## Comparison of films with (10-10) faces by surface energy, band gap and ionisation energy

This entry collects 6 films with (10-10) faces. For each one, the surface energy, band gap and ionisation energy were calculated with r2SCAN, and the runs were done in the unnamed plane-wave code.

| crystal | crystal structure | film | surface energy (J/m²) | band gap (eV) | ionisation energy (eV) |
|---|---|---|---|---|---|
| H4NF(10-10) | P6_3mc | 11.3 Å | 0.20 | 6.39 | 7.1 |
| Al5GaN6(10-10) | P31m | 14.1 Å | 2.50 | 3.49 | 6.0 |
| MgCdO2(10-10) | R-3m | 3.6 Å | 1.57 | 0.76 | 4.9 |
| LaYO3(10-10) | R32 | 6.9 Å | 0.98 | 3.23 | 4.6 |
| Sc2InN3(10-10) | P-3m1 | 8.4 Å | 3.04 | 0.42 | 3.7 |
| ScGaN2(10-10) | R-3m | 5.4 Å | 1.62 | 1.19 | 3.6 |

The highest ionisation energy in the table belongs to H4NF(10-10), at 7.1 eV. At the other end, ScGaN2(10-10) has the lowest ionisation energy, at 3.6 eV. There is a general tendency for a larger band gap to go with a higher ionisation energy. Do not expect it to hold for every pair. Compare LaYO3(10-10) with MgCdO2(10-10). The band gap is 3.23 eV for LaYO3(10-10) and 0.76 eV for MgCdO2(10-10), so LaYO3(10-10) has the larger band gap. Even so, its ionisation energy is lower: 4.6 eV against 4.9 eV.